## Calculated distance to the site's neighbours, change in volume per atom and maximum gap near the Fermi level for point defects in crystals that contain chlorine

I ran PBE calculations in VASP on 10 point defects in crystals that contain chlorine, and the table below collects their distance to the site's neighbours, change in volume per atom and maximum gap near the Fermi level.

```
crystal	crystal structure	defect	mean distance to neighbours (Å)	change in volume (%)	max. gap near the Fermi level (eV)
Cs2TeCl6	Fm-3m	K-doped, cell of 36 atoms	3.740	-1.5	2.736
Na3ICl2	P-3m1	Se-doped, +2.4% biaxial strain in the (0001) plane, cell of 24 atoms	3.088	-0.3	2.571
CsCl	rock salt	S-doped, cell of 32 atoms	3.572	0.3	3.603
Na4BrCl3	Immm	8.33% Se, −0.75% biaxial strain in the (100) plane	2.948	0.8	3.248
LiSnCl3	R3c	Mg-doped, cell of 30 atoms	2.544	0.9	2.430
AgCl	rock salt	6.25% S	2.548	0.9	0.832
Rb2CaSnCl6	R3	Sr-doped, cell of 30 atoms	2.930	1.0	2.006
CuCl	zinc blende	Te-doped, cell of 32 atoms	2.462	2.5	0.617
BaSrCl2F2	Imma	I-doped, cell of 24 atoms	3.398	4.0	5.043
GdCl3	P6_3/m	16.7% Sr	3.026	4.2	2.030
```

Of all entries, K-doped Cs2TeCl6 shows the largest distance to the site's neighbours, 3.740 Å. At the other end is Te-doped CuCl, with 2.462 Å. On the whole, the maximum gap near the Fermi level follows the distance to the site's neighbours: a larger distance to the site's neighbours mostly comes with a larger maximum gap near the Fermi level. I note an exception in K-doped Cs2TeCl6 and I-doped BaSrCl2F2. The distance to the site's neighbours is 3.740 Å for K-doped Cs2TeCl6 and 3.398 Å for I-doped BaSrCl2F2, and the maximum gap near the Fermi level is 2.736 eV and 5.043 eV, so the maximum gap near the Fermi level of K-doped Cs2TeCl6 is smaller.